## Crystals that contain nickel: formation energy and mean nearest-neighbour distance

For 17 crystals that contain nickel, the formation energy and mean nearest-neighbour distance were calculated with PBE. The calculations were done in VASP. The table shows the results. The mean atomic mass is not a calculated result. It follows directly from the chemical formula.

| crystal | structure | mean atomic mass (u) | formation energy (eV/atom) | mean nearest-neighbour distance (Å) |
|---|---|---|---|---|
| Co2Ni2RuSi10 | Imm2 | 41.14 | −0.41 | 2.3321 |
| NiRuSi2 | Pmc2_1 | 53.98 | −0.56 | 2.3510 |
| Ti4Ni3P8 | P-4m2 | 41.02 | −0.81 | 2.3817 |
| Al2CoNi2 | Imm2 | 46.06 | −0.26 | 2.4157 |
| NiAs | NiAs type | 66.81 | −0.29 | 2.4553 |
| TaCo2Ni | Pmm2 | 89.38 | −0.09 | 2.4670 |
| Co2Ni9Pt | P4/mmm | 70.10 | −0.02 | 2.4791 |
| Fe3Ni4Hg | Pmmm | 75.36 | 0.09 | 2.5092 |
| CoNi2Ru | C2/m | 69.35 | 0.12 | 2.5247 |
| BaGaNi2Si | I4mm | 70.50 | −0.43 | 2.5378 |
| CrNiTe2 | R3m | 91.47 | 0.05 | 2.5402 |
| TiNbAl2Ni4 | P4/mmm | 53.69 | −0.54 | 2.5692 |
| MnFeCo2Ni2Pt2 | Pmmm | 92.02 | −0.15 | 2.5835 |
| MnFeNi4Pt2 | P-4m2 | 91.96 | −0.21 | 2.5950 |
| In3Ni3Sb2 | Pmm2 | 95.51 | 0.06 | 2.6270 |
| MnFeNiPd | Pmmm | 68.97 | −0.01 | 2.6282 |
| CoNiSn4 | P4/nmm | 98.74 | −0.12 | 2.6924 |

- In most cases, a higher mean atomic mass goes with a larger mean nearest-neighbour distance.
- The trend does not hold for TaCo2Ni and TiNbAl2Ni4. TaCo2Ni has a mean atomic mass of 89.38 u, while TiNbAl2Ni4 has 53.69 u. However, TaCo2Ni has a mean nearest-neighbour distance of 2.4670 Å, which is smaller than the 2.5692 Å of TiNbAl2Ni4.
- The mean nearest-neighbour distance ranges from 2.3321 Å for Co2Ni2RuSi10 to 2.6924 Å for CoNiSn4.